Crystals of three elements: effective electron mass and band gap

This table contains 9 crystals of three elements. Their effective electron mass and band gap were computed with RPBE in VASP. Relaxation of the crystal structures had been carried out with r2SCAN before these calculations. No calculation is involved in the mean atomic mass, which is given by the formula of each crystal.

<table>
<tr><th>crystal</th><th>structure</th><th>electron mass (mₑ)</th><th>mean atomic mass (u)</th><th>band gap (eV)</th></tr>
<tr><td>Ge3Sn3N8</td><td>C2</td><td>0.1</td><td>49</td><td>0.64</td></tr>
<tr><td>InBN2</td><td>R3m</td><td>0.2</td><td>38</td><td>0.91</td></tr>
<tr><td>K4ZnP2</td><td>C222_1</td><td>0.3</td><td>41</td><td>1.36</td></tr>
<tr><td>Zn2CdS3</td><td>P3m1</td><td>0.2</td><td>57</td><td>1.62</td></tr>
<tr><td>LaNbO4</td><td>Cmmm</td><td>0.8</td><td>49</td><td>2.09</td></tr>
<tr><td>YNbO4</td><td>Cmmm</td><td>0.9</td><td>41</td><td>2.36</td></tr>
<tr><td>LuNbO4</td><td>Cmmm</td><td>0.9</td><td>55</td><td>2.36</td></tr>
<tr><td>ScBN2</td><td>R3m</td><td>1.4</td><td>21</td><td>2.64</td></tr>
<tr><td>La2Zr2O7</td><td>Fd-3m</td><td>1.2</td><td>52</td><td>4.10</td></tr>
</table>

As a rule, crystals whose effective electron mass is larger also have a larger band gap. The tendency is not followed by K4ZnP2 and Zn2CdS3. Although the effective electron mass of K4ZnP2 is larger (0.3 mₑ against 0.2 mₑ), its band gap is smaller than that of Zn2CdS3 (1.36 eV against 1.62 eV). The largest effective electron mass in the table is found for ScBN2 (1.4 mₑ), the smallest for Ge3Sn3N8 (0.1 mₑ). For the 4 crystals that contain oxygen, the mean effective electron mass amounts to 0.9 mₑ. For all others it is 0.4 mₑ.